The table below lists 14 crystals of space group C2/m that contain nickel. For each crystal it gives the volume per atom, maximum zone-centre phonon frequency without LO shift and shear modulus. All values were calculated with MEAM in LAMMPS.

| crystal | volume per atom (Å³) | max. phonon at Γ, no LO shift (cm⁻¹) | shear modulus (GPa) |
|---|---|---|---|
| Ni3Pd2 | 12.7 | 243 | 64.55 |
| Ni3Pd | 12.1 | 283 | 74.27 |
| Fe4Ni | 11.7 | 277 | 73.32 |
| NiCu4 | 11.6 | 249 | 58.72 |
| Ni6Pt | 11.6 | 270 | 79.54 |
| MnFeNi2 | 11.6 | 261 | 65.17 |
| Ni2Cu5 | 11.5 | 252 | 62.03 |
| Ni3Cu4 | 11.4 | 270 | 67.69 |
| MnFe2CoNi8 | 11.3 | 307 | 83.56 |
| Fe3CoNi8 | 11.2 | 307 | 93.05 |
| MnCoNi6 | 11.1 | 309 | 81.41 |
| Co3Ni2 | 11.0 | 307 | 86.61 |
| CoNi5 | 11.0 | 315 | 93.10 |
| CoNi6 | 11.0 | 291 | 93.09 |

A pattern appears when we sort by maximum zone-centre phonon frequency without LO shift. As the maximum zone-centre phonon frequency without LO shift becomes higher, the shear modulus mostly becomes higher. Some crystals may break the pattern. Not every crystal follows this trend. Compare MnCoNi6 with CoNi6. MnCoNi6 has the higher maximum zone-centre phonon frequency without LO shift of the two, 309 cm⁻¹ against 291 cm⁻¹. Yet its shear modulus is lower, 81.41 GPa against 93.09 GPa.